Maximum zone-centre phonon frequency without LO shift, formation energy and transverse speed of sound for a set of crystals that contain platinum

Below are 10 crystals that contain platinum with their maximum zone-centre phonon frequency without LO shift, formation energy and transverse speed of sound. The values come from calculations with PET-OMat-S+D3(BJ), run in UPET.

```
crystal         structure  max. phonon at Γ, no LO shift (cm⁻¹)  formation energy (eV/atom)  transverse speed of sound (km/s)
Lu3NiPt2Bi3          Imm2                                177.37                     −0.8593                              1.99
HfPtGe       half-Heusler                                180.25                     −0.9545                              2.15
CsPt2Te3             R-3m                                186.40                     −0.5384                              1.30
Hf2InPt2Sb          I-42d                                196.09                     −0.8804                              2.29
ZrPtGe       half-Heusler                                212.35                     −0.9956                              2.45
HfPtSi       half-Heusler                                269.23                     −0.9996                              2.45
ZrPtSi       half-Heusler                                270.05                     −1.0190                              2.65
Ti2GaPt2Sb          I-42d                                294.12                     −0.8090                              2.36
TiPtSi       half-Heusler                                304.58                     −0.9401                              2.86
Ti2NiPtSi2         Pmc2_1                                435.70                     −0.9888                              3.50
```

The formation energy is highest for CsPt2Te3 (−0.5384 eV/atom) and lowest for ZrPtSi (−1.0190 eV/atom). Crystals with a higher transverse speed of sound mostly have a lower formation energy. TiPtSi is an exception. Its transverse speed of sound is higher than that of ZrPtGe (2.86 km/s against 2.45 km/s). But its formation energy is higher: −0.9401 eV/atom against −0.9956 eV/atom. Ti2GaPt2Sb and HfPtGe are another exception. Ti2GaPt2Sb has the higher transverse speed of sound (2.36 km/s against 2.15 km/s), but its formation energy is higher: −0.8090 eV/atom against −0.9545 eV/atom. Consider TiPtSi −0.9401 eV/atom, ZrPtSi −1.0190 eV/atom, HfPtSi −0.9996 eV/atom. One element goes down a group from each crystal to the next. The formation energy does not change in one direction. Among the crystals, 4 contain silicon. On average, their formation energy is −0.9869 eV/atom. The remaining crystals average −0.8395 eV/atom.